Films that contain gallium, calculated electron affinity and minimum direct gap

The electron affinity and minimum direct gap given here for 6 films that contain gallium were calculated, with revPBE as the method and GPAW as the code. Before these calculations, the structures had been relaxed with PBE.

| crystal | crystal structure | film | electron affinity (eV) | minimum direct gap (eV) |
|---|---|---|---|---|
| GaInAsN(11-20) | P3m1 | 5.6 Å | 4.34 | 0.70 |
| GaInSbAs(11-20) | R3m | 8.8 Å | 3.89 | 0.78 |
| GaAlSb2(11-20) | R3m | 8.8 Å | 3.67 | 1.12 |
| Ga4SbAsP2(100) | – | 8 Å, Sb at the surface | 3.63 | 1.77 |
| AlGa2N3(010) | Imm2 | 14.3 Å | 3.66 | 2.15 |
| AlGaAsN(11-20) | R3m | 3.5 Å | 3.00 | 2.23 |

In most cases, the crystal with the larger electron affinity has the smaller minimum direct gap. Against the tendency, the minimum direct gap of AlGa2N3(010) is larger than that of Ga4SbAsP2(100) (2.15 eV against 1.77 eV), even though AlGa2N3(010) has the larger electron affinity (3.66 eV against 3.63 eV). The largest minimum direct gap belongs to AlGaAsN(11-20), at 2.23 eV. The smallest belongs to GaInAsN(11-20), at 0.70 eV. Splitting the table helps here: 3 crystals contain aluminium, with a mean minimum direct gap of 1.83 eV, while the other crystals average 1.08 eV.